Calculated values of volume per atom and density of states near the Fermi level for crystals of space group Cmm2

This table gives the volume per atom and density of states near the Fermi level of 17 crystals of space group Cmm2. All values were calculated with PBE using VASP.

```
crystal	volume per atom (Å³)	DOS within 0.2 eV of the Fermi level (states/eV per atom)
Si5Sn2Pb	26.2	0.08
MnFe4Co3	11.4	1.01
Zr3HfGe2C2	21.1	0.76
Nb3W4Mo	16.8	0.63
Ni3Pd5	13.8	1.62
Si3Ge2PbC2	17.4	0.33
NaRu2BiO6	12.5	0.52
Nb2WMo3	16.5	0.54
Si5GePb2	25.4	0.07
Si5GeC2	15.3	0.10
Co7Ru	11.2	1.24
Ni3Rh5	13.0	1.73
FeCo7	10.9	0.88
Zr3Ge2PbC2	22.6	0.59
Cu3AsSe2S2	20.5	0.30
Nb2WMo	16.9	0.66
Zn3Cd3Te2C2	20.8	0.24
```

Looking at the densities of states near the Fermi level and volumes per atom together, a higher density of states near the Fermi level is mostly accompanied by a smaller volume per atom. The tendency does not hold for Zr3HfGe2C2 and Si5GeC2. The density of states near the Fermi level of Zr3HfGe2C2 is higher (0.76 states/eV per atom, against 0.10 states/eV per atom for Si5GeC2). Its volume per atom is larger (21.1 Å³, against 15.3 Å³).

Likewise, Ni3Rh5 does not follow the trend when compared with FeCo7. With a density of states near the Fermi level of 1.73 states/eV per atom, Ni3Rh5 exceeds the 0.88 states/eV per atom of FeCo7, while its volume per atom (13.0 Å³) is larger than the 10.9 Å³ found for FeCo7. The 4 crystals that contain lead have a mean volume per atom of 22.9 Å³, compared with 15.4 Å³ for the others.